### Formation energy, net spin moment per atom and volume per atom across crystals that contain platinum

VASP 6.6.1 calculations with PBE gave the formation energy, net spin moment per atom and volume per atom of the 9 crystals that contain platinum set out in the table.

| crystal | structure | formation energy (eV/atom) | net moment per atom (μB) | volume per atom (Å³) |
|---|---|---|---|---|
| Fe8Co7Pt | P4/mmm | −0.070 | 2.166 | 11.78 |
| Fe3Pt | Cu3Au type | −0.072 | 2.128 | 13.03 |
| Fe2Ni4CuPt | P2/m | −0.016 | 1.055 | 12.03 |
| Fe2Ni8PdPt | P2/m | −0.062 | 0.952 | 11.90 |
| ZrTi6Co3Pt18 | P-3m1 | −0.784 | 0.090 | 15.07 |
| La2Co2Pt4P3 | I4_1/amd | −0.924 | 0.001 | 17.47 |
| HfMnPt | P-62c | −0.554 | 0.000 | 17.36 |
| Sc2Ni2PtSi2 | Pbam | −0.886 | 0.000 | 14.80 |
| CoPtGe3 | Pnma | −0.221 | 0.000 | 16.10 |

Where the volume per atom is larger, the net spin moment per atom is mostly smaller, though not in every case. It does not hold for Fe3Pt against Fe2Ni8PdPt: volume per atom 13.03 Å³ against 11.90 Å³, but net spin moment per atom 2.128 μB against 0.952 μB, so the net spin moment per atom of Fe3Pt is larger.